**Table of mean nearest-neighbour distance, surface energy and work function for films with (001) faces**

For 7 films with (001) faces, we calculated the mean nearest-neighbour distance, surface energy and work function with PBE, using GPAW. The results are collected in the table.

| crystal | crystal structure | film | mean nearest-neighbour distance (Å) | surface energy (J/m²) | work function (eV) |
|---|---|---|---|---|---|
| HfTi2N3(001) | Immm | 13.9 Å | 2.12 | 2.60 | 3.2 |
| NbPS(001) | Immm | 12.0 Å | 2.46 | 1.16 | 5.1 |
| Cu(001) | fcc | 10.9 Å | 2.55 | 1.42 | 4.5 |
| Al(001) | fcc | 12.1 Å | 2.85 | 0.95 | 4.2 |
| BaSi(001) | Cmcm | 12.5 Å | 2.90 | 0.48 | 2.4 |
| Li(001) | fcc | 12.9 Å | 3.05 | 0.48 | 3.2 |
| In(001) | I4/mmm | 9.2 Å | 3.37 | 0.37 | 3.9 |

Of all crystals in the table, HfTi2N3(001) has the highest surface energy (2.60 J/m²), and In(001) has the lowest surface energy (0.37 J/m²). On the whole, the surface energy falls as the mean nearest-neighbour distance rises: where the mean nearest-neighbour distance is larger, the surface energy is mostly lower. Not every pair fits. Take Cu(001) (mean nearest-neighbour distance 2.55 Å, surface energy 1.42 J/m²) and NbPS(001) (mean nearest-neighbour distance 2.46 Å, surface energy 1.16 J/m²): Cu(001) has the larger mean nearest-neighbour distance, yet its surface energy is higher.